For 6 sheets that contain sulfur, the ionisation energy, minimum direct gap and electron affinity were calculated with vdW-DF2 using SIESTA 5.4.2 and are given below. Before the present calculations, all structures had been relaxed using PBE+D3(BJ).

| crystal | form | ionisation energy (eV) | minimum direct gap (eV) | electron affinity (eV) |
|---|---|---|---|---|
| ZrHfS4 | 2 layers | 6.6 | 1.065 | 5.519 |
| In3Se2S | 2 layers | 5.9 | 1.199 | 4.754 |
| HfS3 | 2 layers | 6.2 | 1.231 | 5.063 |
| MoSeS | 2 layers | 5.4 | 1.480 | 4.277 |
| Ga2SeS | 2 layers | 5.8 | 1.834 | 4.050 |
| W4MoS10 | single layer | 6.1 | 1.879 | 4.237 |

The highest ionisation energy in the table is found for ZrHfS4 (6.6 eV), the lowest for MoSeS (5.4 eV). A general tendency is observed for the electron affinity and the ionisation energy to rise together. The tendency is not followed by In3Se2S and W4MoS10. Although the electron affinity of In3Se2S is larger (4.754 eV against 4.237 eV), its ionisation energy is lower than that of W4MoS10 (5.9 eV against 6.1 eV).